The table below collects the mean nearest-neighbour distance, elastic constant C11 and Debye temperature of 15 crystals of two elements, all of which were calculated at the PET-OMat-S level with UPET 0.3.1.

```
crystal    structure  mean nearest-neighbour distance (Å)  C11 (GPa)  elastic Debye temperature (K)
HgTe          P3_221                                2.737         21                            103
SnSe        P4_2/mmc                                2.841         36                            124
CsF        rock salt                                3.059         39                            164
La4Se3          R-3m                                3.034         78                            196
Ge3Pb          P-6m2                                2.558         75                            201
ZnSe        P4_2/mnm                                2.462         68                            230
TaPt3     Cu3Au type                                2.825        342                            233
ZrMo2    cubic Laves                                2.847        250                            324
ZnRh       CsCl type                                2.618        221                            362
ScNi3     Cu3Au type                                2.617        203                            434
Co3Pd           R-3m                                2.500        335                            436
BSb         wurtzite                                2.280        218                            462
Si7Sn          P-43m                                2.411        129                            487
Co3Ni     Cu3Au type                                2.483        250                            488
CoNi3         I4/mmm                                2.476        269                            491
```

- HgTe has the lowest Debye temperature in the table, 103 K, whereas that of CoNi3, 491 K, is the highest.
- Taken together, the entries show the Debye temperature growing with the elastic constant C11 in most cases, so that a higher elastic constant C11 mostly goes with a higher Debye temperature.
- A counterexample is provided by TaPt3, whose elastic constant C11 is higher than that of Si7Sn (342 GPa against 129 GPa) while its Debye temperature is lower (233 K against 487 K).